Calculated defect formation energy and density of states near the Fermi level of copper vacancies

The table below lists the defect formation energy and density of states near the Fermi level of 9 copper vacancies, calculated with LDA in VASP.

| crystal | crystal structure | defect | defect formation energy (eV) | DOS within 0.4 eV of the Fermi level (states/eV per atom) |
|---|---|---|---|---|
| Al2Cu3Ru3 | R-3m | Cu vacancy (next to 2 Cu and 6 Ru), cell of 31 atoms | 1.238 | 0.728 |
| ZnCuO2 | P3m1 | Cu vacancy, cell of 35 atoms | 1.753 | 0.605 |
| Hf2Cu | I4/mmm | Cu vacancy, cell of 26 atoms | 1.215 | 0.571 |
| Cr2CuSe4 | spinel | Cu vacancy, cell of 27 atoms | 0.567 | 0.428 |
| Hf3Cu4Ge2 | P-62m | Cu vacancy (9-fold site), cell of 26 atoms | 1.145 | 0.373 |
| Cu7Pd | Pmmm | Cu vacancy (site 1 of 4), cell of 31 atoms | 1.326 | 0.316 |
| CuGeAs | half-Heusler | Cu vacancy, cell of 23 atoms | 0.305 | 0.306 |
| Cu | fcc | Cu vacancy, cell of 26 atoms | 1.286 | 0.298 |
| Be3Cu | C2/m | Cu vacancy, cell of 23 atoms | 1.522 | 0.178 |

Among the crystals in the table, the Cu vacancy in Al2Cu3Ru3 has the highest density of states near the Fermi level, at 0.728 states/eV per atom, and the Cu vacancy in Be3Cu has the lowest density of states near the Fermi level, at 0.178 states/eV per atom. The data do not indicate a systematic dependence of the defect formation energy on the density of states near the Fermi level.

Defect energies are given for neutral defects, taking the pure elements as the source and sink of exchanged atoms.